## Crystals that contain lutetium compared by elastic constant C12 and transverse speed of sound

What follows is a table of elastic constant C12 and transverse speed of sound for 15 crystals that contain lutetium, all of it calculated with r2SCAN in VASP.

| crystal | structure | C12 (GPa) | transverse speed of sound (km/s) |
|---|---|---|---|
| LuNiP | half-Heusler | 82.76 | 2.49 |
| LuRu | CsCl type | 86.39 | 2.13 |
| LuS | rock salt | 26.97 | 2.35 |
| LuAu | CsCl type | 79.34 | 1.79 |
| LuGa3 | Cu3Au type | 51.42 | 2.32 |
| LuAg | CsCl type | 67.36 | 1.77 |
| LuTlSe2 | R-3m | 22.04 | 1.83 |
| Sr2LuFeO6 | Fm-3m | 86.34 | 3.58 |
| LuAl2 | cubic Laves | 37.38 | 3.29 |
| Lu3TlC | Pm-3m | 34.32 | 2.68 |
| LuNiBi | half-Heusler | 47.67 | 2.27 |
| LuNiSb | half-Heusler | 53.31 | 2.66 |
| LuBi2ClO4 | P4/mmm | 105.25 | 2.25 |
| LuCuO3 | cubic perovskite | 121.81 | 3.19 |
| LuH2 | fluorite | 62.24 | 2.80 |

The transverse speed of sound tells me little about the elastic constant C12 here. The two do not seem to be related in any clear way. If I separate the 3 crystals that contain oxygen from the others, their mean elastic constant C12 comes to 104.47 GPa, compared with 54.27 GPa.

Of all the crystals in the table, LuCuO3 has the highest elastic constant C12, 121.81 GPa. The lowest elastic constant C12, 22.04 GPa, belongs to LuTlSe2. Nearly equal transverse speeds of sound need not mean similar elastic constants C12. LuNiBi has 2.27 km/s and 47.67 GPa, LuBi2ClO4 has 2.25 km/s and 105.25 GPa.